# Films that contain silver and their band gap and ionisation energy

For 12 films that contain silver, the band gap and ionisation energy were calculated with LDA. The program used was SIESTA. The table below shows the results. The structures used here are not relaxed with the same method. They were relaxed earlier with PBEsol.

| crystal | crystal structure | film | band gap (eV) | ionisation energy (eV) |
|---|---|---|---|---|
| AgIrTe4(010) | P2_1/c | 6.6 Å | 0.199 | 4.8 |
| AgI(110) | rock salt | 10.6 Å | 0.421 | 5.0 |
| Ag2SnTe3(100) | Imm2 | 4.6 Å | 0.656 | 4.9 |
| AgBi2S3Cl(010) | P2_1/m | 9.9 Å | 1.083 | 5.3 |
| Ag2CO3(001) | P2_1/m | 9.8 Å | 1.141 | 6.4 |
| RbHfAgTe3(010) | P2_1/m | 4.2 Å | 1.340 | 5.3 |
| YAgTe2(100) | P-42_1m | 6.9 Å | 1.348 | 5.4 |
| Ag2Se(100) | P2_12_12_1 | 4.5 Å | 1.383 | 5.8 |
| BaTiAg2Se4(001) | I222 | 4.2 Å | 1.518 | 5.7 |
| TaNbAg2O6(11-20) | R-3 | 5.5 Å | 2.265 | 6.0 |
| NaAgBrCl(11-20) | R3m | 6.1 Å | 2.573 | 5.4 |
| InAgSeS(11-20) | R3m | 3.8 Å | 2.674 | 6.2 |

The table shows a tendency for the ionisation energy to increase with the band gap. Some crystals do not fit this tendency. Compare NaAgBrCl(11-20) and Ag2CO3(001). NaAgBrCl(11-20) has the larger band gap, 2.573 eV against 1.141 eV. Its ionisation energy, however, is lower: 5.4 eV against 6.4 eV. The highest ionisation energy in the table belongs to Ag2CO3(001) (6.4 eV), and the lowest to AgIrTe4(010) (4.8 eV).